The following 19 crystals of space group R3m were calculated with revTPSS in VASP 6.6.1, and the table gives their minimum direct gaps. Structures were taken from a prior relaxation with PBE. The mean atomic mass requires no calculation beyond the formula of each crystal. Calculations of this type do not show that all of these crystals can be made. Some have not been made and exist only on paper.

```
crystal	minimum direct gap (eV)	mean atomic mass (u)
Ca2ClF3	6.245	29
ScAlMgO4	4.214	23
MgScGaO4	3.140	29
SiC	2.793	20
ZnBe3Se3S	2.691	45
Mg4CdS5	2.389	37
RbK3SeO4	1.923	38
BaCdSO	1.827	74
AlGa3P4	1.762	45
Sc3InBN5	1.598	33
Zn2SeS	1.470	60
TiSiC2	1.359	25
B2SbAs	1.260	55
Sn4SeS7	1.077	65
ZnCd3Se3S	0.887	84
Al4SbAs2P	0.805	51
SiGe3	0.289	61
GaBAs2	0.268	58
BaHfNCl	0.153	91
```

The mean atomic mass and the minimum direct gap broadly move in opposite directions: a higher mean atomic mass usually comes with a smaller minimum direct gap. A counterexample is ZnBe3Se3S against TiSiC2: its mean atomic mass is higher (45 u against 25 u), but its minimum direct gap of 2.691 eV is larger than the 1.359 eV of TiSiC2. A further exception is BaCdSO. Its mean atomic mass is higher than that of Al4SbAs2P (74 u against 51 u), yet its minimum direct gap is larger (1.827 eV against 0.805 eV). Splitting the table by whether the crystals contain magnesium gives mean minimum direct gaps of 3.248 eV for those 3 crystals and 1.650 eV for the others. Ca2ClF3 has the largest minimum direct gap in this set (6.245 eV). The smallest value is that of BaHfNCl (0.153 eV).